### On the maximum gap near the Fermi level, distance to the site's neighbours and change in volume per atom of point defects in crystals that contain tungsten

The following table gives the calculated maximum gap near the Fermi level, distance to the site's neighbours and change in volume per atom of 10 point defects in crystals that contain tungsten. The calculations were carried out with LDA in SIESTA.

```
crystal     crystal structure                                                               defect  max. gap near the Fermi level (eV)  mean distance to neighbours (Å)  change in volume (%)
WS2                  P6_3/mmc  V-doped, +2.4% biaxial strain in the (0001) plane, cell of 24 atoms                               0.246                             2.36                 -1.05
WMoTeSe3                 P3m1                                           Cr-doped, cell of 24 atoms                               0.362                             2.47                 -0.92
W4Te3Se5                   Cm                                                                10% P                               0.456                             2.38                 -0.72
W2TeSe2S                 P3m1                                           As-doped, cell of 24 atoms                               0.428                             2.56                 -0.67
W2SeS3                   P3m1                                                              8.33% P                               0.317                             2.39                 -0.54
W2Te3Se                  P3m1                                            I-doped, cell of 24 atoms                               0.395                             2.77                 -0.24
W4Se5S3                    Pm                                                             12.5% Ta                               0.516                             2.49                  0.38
W3MoTe4Se4               Pmm2                                           Bi-doped, cell of 24 atoms                               0.614                             2.86                  0.42
WMoSe2S2                P-6m2                                           Nb-doped, cell of 24 atoms                               0.570                             2.44                  0.55
MgWO4                    P2/c                                           Se-doped, cell of 24 atoms                               1.805                             2.30                  9.43
```

For these crystals, knowledge of the distance to the site's neighbours gives no clear indication of the change in volume per atom. Among the crystals listed, Bi-doped W3MoTe4Se4 has the largest distance to the site's neighbours, at 2.86 Å, whereas the smallest distance to the site's neighbours, 2.30 Å, belongs to Se-doped MgWO4. The mean distance to the site's neighbours is 2.61 Å among the 5 crystals that contain tellurium and 2.40 Å among the remaining ones.